## Crystals that contain tin compared by minimum direct gaps

The 16 crystals that contain tin in this table are compared by minimum direct gaps. The calculations used PBE+D3 and were run in VASP. Before these calculations, the structures had been relaxed with a different method, PBE. Unlike the calculated properties, the mean atomic mass requires nothing beyond the formula.

```
crystal	mean atomic mass (u)	minimum direct gap (eV)
ZnSnO3 (R-3)	46.42	1.4
Li2SnF6 (P-31m)	27.40	5.1
Mg2GeSnO6 (R3)	33.59	2.5
Cs2SnI6 (Fm-3m)	127.33	0.3
GeSnO4 (Cmmm)	42.56	0.7
Ag2SnF6 (P-31m)	49.83	1.4
GeSnO3 (R32)	47.87	0.7
SnSe2 (P6_222)	92.22	0.2
Cd2SnO4 (Pbam)	58.22	0.4
ZnSnO3 (Pnma)	46.42	1.1
Zn2GeSnO6 (R3)	41.81	1.2
ZnSnO3 (R3c)	46.42	1.1
SnS2 (Fd-3m)	60.94	1.3
Si3SnC4 (P3m1)	31.38	2.6
GeSnO4 (P2_1/c)	42.56	0.8
SnSiO4 (Pmn2_1)	35.13	1.7
```

Crystals with a larger minimum direct gap tend to have a lower mean atomic mass. Ag2SnF6 and GeSnO4 (Cmmm) run against this tendency. Although the minimum direct gap of Ag2SnF6 is larger, 1.4 eV as against 0.7 eV, its mean atomic mass (49.83 u) is higher than that of GeSnO4 (Cmmm) (42.56 u). The minimum direct gap is largest for Li2SnF6 (5.1 eV) and smallest for SnSe2 (0.2 eV).